**Table of distance to the site's neighbours and change in volume per atom for point defects in crystals that contain zirconium**

For 13 point defects in crystals that contain zirconium, the distance to the site's neighbours and change in volume per atom were calculated with PET-MAD-S 1.6 using UPET and are given below.

| crystal | crystal structure | defect | mean distance to neighbours (Å) | change in volume (%) |
|---|---|---|---|---|
| ZrCdSb2 | P3m1 | 16.7% Cu | 2.644 | -2.218 |
| Sr2ZrTiO6 | I4/m | Ni-doped, cell of 40 atoms | 1.920 | -1.155 |
| Zr4Ti4N5 | P-4m2 | 10% C | 2.211 | 0.744 |
| Zr2AlN | P6_3/mmc | 25% Ge | 3.039 | -0.453 |
| Zr3HfN4 | R-3m | W-doped, cell of 32 atoms | 2.240 | -1.239 |
| ZrTiSi2Ge2 | C2 | 25% Al | 2.839 | 1.595 |
| ZrNb2C3 | P-3m1 | 8.33% O | 2.367 | 0.114 |
| Zr2CS | P6_3/mmc | Ti-doped, cell of 32 atoms | 2.223 | -1.168 |
| Zr2HfN3 | P-3m1 | 8.33% C | 2.263 | 0.772 |
| Ba2ZrHfO6 | Fm-3m | K-doped, cell of 40 atoms | 3.009 | -0.285 |
| ZrTa2N3 | P-6m2 | 5.56% Cl | 2.490 | 2.720 |
| ZrHf2CN2 | P3m1 | Cl-doped, cell of 24 atoms | 2.488 | 2.933 |
| Zr2Fe | I4/mcm | Al-doped, cell of 24 atoms | 2.832 | 1.924 |

For these crystals, the distance to the site's neighbours and the change in volume per atom appear unrelated. The largest distance to the site's neighbours belongs to Zr2AlN with 25% Ge (3.039 Å). The smallest belongs to Ni-doped Sr2ZrTiO6 (1.920 Å).